# Defect formation energy and gap between filled and empty levels for point defects in crystals that contain arsenic

For each of 9 point defects in crystals that contain arsenic, the table gives defect formation energy and gap between filled and empty levels. These are PBE results obtained with ABINIT.

| crystal | crystal structure | defect | defect formation energy (eV) | gap between filled and empty levels (eV) |
|---|---|---|---|---|
| Ga4AsP3 | Amm2 | P vacancy (site 1 of 2), cell of 31 atoms | 3.1 | 0.000 |
| Al5GaAs5P | Pm | Ga-on-Al antisite (site 1 of 5), cell of 24 atoms | 0.3 | 1.370 |
| Ga2AsP | P-4m2 | P-on-As antisite, cell of 32 atoms | −0.2 | 0.820 |
| Al2GaAsP2 | Cm | Ga-on-Al antisite (site 2 of 4), cell of 24 atoms | 0.4 | 1.462 |
| Ga5As3P2 | I-4m2 | As vacancy (site 1 of 2), cell of 29 atoms | 3.1 | 0.000 |
| Al5GaAs4P2 | Cm | As interstitial, cell of 37 atoms | 3.4 | 0.000 |
| Ga4Sb3As | Amm2 | As vacancy, cell of 31 atoms | 2.7 | 0.000 |
| Ga4As3P | P-43m | As-on-P antisite, cell of 32 atoms | 0.1 | 0.457 |
| GaIn4AsP4 | R3m | As-on-P antisite (site 3 of 4), cell of 30 atoms | −0.1 | 0.027 |

The 3 crystals that contain aluminium have a mean gap between filled and empty levels of 0.944 eV, the others one of 0.217 eV. In most cases, the larger the gap between filled and empty levels, the lower the defect formation energy. Against the tendency: gap between filled and empty levels 1.462 eV for the Ga-on-Al antisite in Al2GaAsP2 and 0.027 eV for the As-on-P antisite in GaIn4AsP4, defect formation energy 0.4 eV and −0.1 eV. The defect formation energy of the Ga-on-Al antisite in Al2GaAsP2 is thus higher despite its larger gap between filled and empty levels. Neutral defects only. The reference for exchanged atoms is the pure elements.